Films with (010) faces and their calculated work function and density of states near the Fermi level

Calculated values of work function and density of states near the Fermi level are given below for 14 films with (010) faces. All were obtained with PBE using VASP 6.6.1.

```json
[
  {"crystal": "Ni2Pt2SiGe3(010)", "crystal structure": "–", "film": "11 Å, Si at the surface", "work function (eV)": 4.852, "DOS within 0.2 eV of the Fermi level (states/eV per atom)": 0.406},
  {"crystal": "TiW5(010)", "crystal structure": "Cmmm", "film": "13.5 Å", "work function (eV)": 4.842, "DOS within 0.2 eV of the Fermi level (states/eV per atom)": 0.647},
  {"crystal": "FeCo(010)", "crystal structure": "P2_1/m", "film": "12.0 Å", "work function (eV)": 4.751, "DOS within 0.2 eV of the Fermi level (states/eV per atom)": 0.944},
  {"crystal": "PdPtSi2(010)", "crystal structure": "–", "film": "7 Å, Pd at the surface", "work function (eV)": 4.730, "DOS within 0.2 eV of the Fermi level (states/eV per atom)": 0.391},
  {"crystal": "TiMo(010)", "crystal structure": "–", "film": "12 Å, Ti at the surface", "work function (eV)": 4.556, "DOS within 0.2 eV of the Fermi level (states/eV per atom)": 1.234},
  {"crystal": "TiTaSi4(010)", "crystal structure": "P2_1/m", "film": "5.4 Å", "work function (eV)": 4.542, "DOS within 0.2 eV of the Fermi level (states/eV per atom)": 0.508},
  {"crystal": "TiMo4(010)", "crystal structure": "Fmmm", "film": "4.5 Å", "work function (eV)": 4.490, "DOS within 0.2 eV of the Fermi level (states/eV per atom)": 1.336},
  {"crystal": "LuRuB4(010)", "crystal structure": "Pbam", "film": "17.1 Å", "work function (eV)": 4.467, "DOS within 0.2 eV of the Fermi level (states/eV per atom)": 0.250},
  {"crystal": "Ta2RuW2Mo(010)", "crystal structure": "–", "film": "14 Å, Ru at the surface", "work function (eV)": 4.442, "DOS within 0.2 eV of the Fermi level (states/eV per atom)": 0.653},
  {"crystal": "TiVSi4(010)", "crystal structure": "P2_1/m", "film": "3.6 Å", "work function (eV)": 4.421, "DOS within 0.2 eV of the Fermi level (states/eV per atom)": 0.561},
  {"crystal": "NbWSi4(010)", "crystal structure": "–", "film": "12 Å, Si at the surface", "work function (eV)": 4.315, "DOS within 0.2 eV of the Fermi level (states/eV per atom)": 0.448},
  {"crystal": "Hf2Nb3(010)", "crystal structure": "Fmmm", "film": "9.8 Å", "work function (eV)": 4.245, "DOS within 0.2 eV of the Fermi level (states/eV per atom)": 1.485},
  {"crystal": "Lu2Al2InAs(010)", "crystal structure": "Amm2", "film": "4.2 Å", "work function (eV)": 3.707, "DOS within 0.2 eV of the Fermi level (states/eV per atom)": 0.642},
  {"crystal": "ZrWSi2(010)", "crystal structure": "–", "film": "10 Å, Zr at the surface", "work function (eV)": 3.483, "DOS within 0.2 eV of the Fermi level (states/eV per atom)": 0.690}
]
```

The work function and the density of states near the Fermi level do not appear to be related in any clear way here. The work function ranges from 3.483 eV for ZrWSi2(010) to 4.852 eV for Ni2Pt2SiGe3(010). The work function of TiMo4(010) (4.490 eV) is nearly the same as that of LuRuB4(010) (4.467 eV), but the density of states near the Fermi level differs clearly: 1.336 states/eV per atom against 0.250 states/eV per atom.